The following 7 point defects in crystals that contain silver were calculated with r2SCAN in VASP, and the table reports their change in volume per atom and distance to the site's neighbours.

```
crystal     crystal structure                      defect  change in volume (%)  mean distance to neighbours (Å)
MgCd4Ag5               P4/mmm                      20% Pd                −1.964                           3.0203
ZnAg3                P6_3/mmc                    16.7% Cu                −0.734                           2.8337
Al2AgPd               Heusler                      25% Si                 0.080                           2.7015
NbAg3Se4                P-43m  Sb-doped, cell of 32 atoms                 0.290                           2.7166
In3Ag12Au                Pmmm                    8.33% Cd                 1.131                           2.9733
Cs2AgBiCl6              Fm-3m  Pb-doped, cell of 40 atoms                 4.154                           2.7806
Ag                        fcc                     3.7% Ba                 5.237                           3.0605
```

Within this table, knowing the change in volume per atom of a crystal gives little indication of its distance to the site's neighbours.